Table of elastic constant C33, formation energy and mean nearest-neighbour distance for crystals of space group I-4 that contain phosphorus

Calculations with PET-OMat-S in UPET 0.3.1 provided the elastic constant C33, formation energy and mean nearest-neighbour distance of the 9 crystals of space group I-4 that contain phosphorus in the table.

```
crystal	C33 (GPa)	formation energy (eV/atom)	mean nearest-neighbour distance (Å)
LiBePS4	50	-0.7390	2.13
Al5AsP4	121	-0.5980	2.39
Zn2SiSnP4	116	-0.2635	2.34
BeCdSi2P4	126	-0.2630	2.28
SrCdSn2P4	38	-0.2489	2.60
Cd2SiSnP4	88	-0.1629	2.39
LiGe2BiP4	51	-0.0433	2.43
NaGe2BiP4	33	0.0157	2.46
CdGe2SnP4	36	0.0534	2.45
```

With 0.0534 eV/atom, the formation energy of CdGe2SnP4 is the highest in the set. With −0.7390 eV/atom, that of LiBePS4 is the lowest. Crystals with a larger mean nearest-neighbour distance tend to have a higher formation energy, although not without exception. An exception is Al5AsP4: its mean nearest-neighbour distance is larger than that of BeCdSi2P4 (2.39 Å against 2.28 Å), yet its formation energy is lower (−0.5980 eV/atom against −0.2630 eV/atom).